The degree of spin polarisation near the Fermi level and maximum atomic spin moment of crystals of space group I422

What follows is a table of degree of spin polarisation near the Fermi level and maximum atomic spin moment for 7 crystals of space group I422, all of it calculated with PBE in GPAW 26.7.0.

```
crystal  degree of spin polarisation (%)  max. spin moment of an atom (μB)
MnCoSn4                             29.6                             2.521
TiFeSb4                             28.7                             2.258
MnRuSn4                             23.8                             2.790
MnFeGe4                             26.1                             1.502
CoAuPb4                             43.6                             1.429
CoHgPb4                             51.2                             1.426
MnFeSn4                             19.2                             2.445
```

I see a general tendency for the degree of spin polarisation near the Fermi level to be lower when the maximum atomic spin moment is larger. It is a tendency, not a law. The tendency does not hold for MnCoSn4 compared with MnFeGe4. Although the maximum atomic spin moment of MnCoSn4 is larger (2.521 μB against 1.502 μB), its degree of spin polarisation near the Fermi level, 29.6 %, is higher than the 26.1 % of MnFeGe4.

On average, the maximum atomic spin moment is 2.585 μB for the 3 crystals that contain tin and 1.654 μB for the rest. MnRuSn4 has the largest maximum atomic spin moment here (2.790 μB), while CoHgPb4 sits at the other end with 1.426 μB.